Crystals with the wurtzite structure: band gaps

This table holds calculated band gaps for 7 crystals with the wurtzite structure. The method is PBE, and the program is Elk. The crystal structures were relaxed beforehand with LDA, a different method from the one used here. Unlike the other columns, the mean atomic mass is taken from the formula alone.

```
crystal  band gap (eV)  mean atomic mass (u)
AlN               4.37                  20.5
AlP               1.93                  29.0
GaP               1.45                  50.3
BP                0.93                  20.9
InN               0.00                  64.4
InSb              0.00                 118.3
InAs              0.00                  94.9
```

Crystals with a larger band gap mostly have a lower mean atomic mass. BP and AlP are one counterexample. The band gap of AlP (1.93 eV) is larger than that of BP (0.93 eV), but the mean atomic mass of AlP (29.0 u) is higher than that of BP (20.9 u).